We calculated the maximum gap near the Fermi level and distance to the site's neighbours of 18 point defects in crystals that contain silicon with PBEsol, running Quantum ESPRESSO 7.5, and the values are set out in the table below.

```
crystal   crystal structure                      defect  max. gap near the Fermi level (eV)  mean distance to neighbours (Å)
SrCaSi                 Pnma                      25% As                                0.34                            3.263
Si5Ge                  C2/m  Sb-doped, cell of 36 atoms                                0.21                            2.582
Si                  diamond  Al-doped, cell of 32 atoms                                0.39                            2.422
TiSiN2O                  Cc                      25% Cl                                2.22                            2.302
Si5GeN8                 I-4                     6.25% S                                1.57                            2.199
ZnSiN2                 R-3m  Ga-doped, cell of 28 atoms                                1.86                            2.195
ZrSiC2                  R3m                      25% Sb                                0.34                            2.151
SiSnC2                 P3m1  Ga-doped, cell of 32 atoms                                1.27                            2.067
SiGeO4              P-42_1m  Sb-doped, cell of 24 atoms                                1.73                            2.050
Si3SnO8                Pmmm  Sb-doped, cell of 36 atoms                                2.00                            2.031
TiSi2C3                P3m1  Ta-doped, cell of 48 atoms                                1.04                            2.022
Si3Ge3N8                P-6                     4.17% O                                2.76                            1.918
Si3GeO8                C2/m                     4.17% N                                3.05                            1.827
Si3N4                P6_3/m                     3.12% O                                3.98                            1.802
SnSiO4                   P2                     4.17% N                                1.54                            1.769
SiC                  P6_3mc                     6.25% B                                1.98                            1.755
HfSi3O8                  C2   N-doped, cell of 24 atoms                                3.59                            1.707
SiO2                     C2                     4.17% N                                4.13                            1.679
```

The largest distance to the site's neighbours in the table was that of SrCaSi with 25% As, 3.263 Å, and the smallest was that of SiO2 with 4.17% N, 1.679 Å. Where the distance to the site's neighbours was larger, the maximum gap near the Fermi level was mostly smaller. This did not hold for TiSiN2O with 25% Cl and Ta-doped TiSi2C3. The distance to the site's neighbours of TiSiN2O with 25% Cl was larger (2.302 Å against 2.022 Å), while its maximum gap near the Fermi level was larger (2.22 eV against 1.04 eV). A similar distance to the site's neighbours did not mean a similar maximum gap near the Fermi level. The crystals Si3N4 with 3.12% O and SnSiO4 with 4.17% N had a distance to the site's neighbours of 1.802 Å and 1.769 Å, but a maximum gap near the Fermi level of 3.98 eV and 1.54 eV.